In this exercise we work with 12 crystals of space group R3m, whose band gap and formation energy were computed at the r2SCAN+D3(BJ) level in GPAW 26.7.0. Only the mean atomic mass was obtained without calculation, simply from the formula.

| crystal | band gap (eV) | formation energy (eV/atom) | mean atomic mass (u) |
|---|---|---|---|
| MoS2 | 1.0 | −1.07 | 53 |
| CdSnS2 | 1.0 | −0.47 | 74 |
| Ta3NbS8 | 0.0 | −1.29 | 74 |
| Ga2TeS | 1.0 | −0.56 | 75 |
| Cd2AsCl | 0.0 | −0.48 | 84 |
| ZnCdSe2 | 1.2 | −0.75 | 84 |
| GaInSe2 | 0.9 | −0.65 | 86 |
| GaAuTeSe | 0.0 | −0.14 | 118 |
| Pt8TeSe7 | 0.0 | −0.33 | 140 |
| HgPbSe2 | 0.8 | −0.26 | 141 |
| CdPbTe2 | 0.7 | −0.28 | 144 |
| Bi2Te2Se | 0.8 | −0.30 | 150 |

If the rows are compared pairwise, the one with the higher formation energy usually also has the higher mean atomic mass. CdSnS2 runs against this trend. Its formation energy is higher than that of ZnCdSe2 (−0.47 eV/atom against −0.75 eV/atom), yet its mean atomic mass is lower (74 u against 84 u). Turning to GaAuTeSe and Bi2Te2Se, we meet another exception. The formation energy is higher for GaAuTeSe (−0.14 eV/atom) than for Bi2Te2Se (−0.30 eV/atom), yet the mean atomic mass of GaAuTeSe is lower, at 118 u compared with 150 u for Bi2Te2Se. If only the 4 crystals that contain sulfur are taken, the mean formation energy is −0.85 eV/atom. Without them it is −0.40 eV/atom. Reading down the column, GaAuTeSe has the highest formation energy, −0.14 eV/atom, and Ta3NbS8 the lowest, −1.29 eV/atom.